Formation energy, mean nearest-neighbour distance, transverse speed of sound and shear modulus across crystals of space group C222

This table lists 6 crystals of space group C222. For each one it gives the formation energy, mean nearest-neighbour distance, transverse speed of sound and shear modulus. All values were calculated with MACE-MPA-0 in MACE 0.3.16.

```
crystal      formation energy (eV/atom)  mean nearest-neighbour distance (Å)  transverse speed of sound (km/s)  shear modulus (GPa)
ZrTa2Si6                         -0.477                                2.590                             4.096                128.2
W2MoSi6                          -0.354                                2.546                             4.642                187.4
Al3In3As4P2                      -0.369                                2.492                             2.592                 28.9
NbCr2Si6                         -0.373                                2.476                             5.241                143.0
Y2FeCo3B4                        -0.541                                2.177                             4.068                104.0
Al2B4P5N                         -0.199                                1.932                             4.612                 60.0
```

Put the shear modulus next to the transverse speed of sound. Mostly, when one goes up, so does the other. The trend isn't perfect. Compare ZrTa2Si6 with Al2B4P5N. Shear modulus: 128.2 GPa and 60.0 GPa. Transverse speed of sound: 4.096 km/s and 4.612 km/s. So ZrTa2Si6 has the higher shear modulus, but its transverse speed of sound is lower.

For the shear modulus, the two ends are W2MoSi6 at 187.4 GPa and Al3In3As4P2 at 28.9 GPa. Average the shear modulus over the 3 crystals that contain silicon. You get 152.9 GPa. Over the rest, 64.3 GPa. We cannot tell from these calculations whether each crystal can actually be made. Some exist only on paper.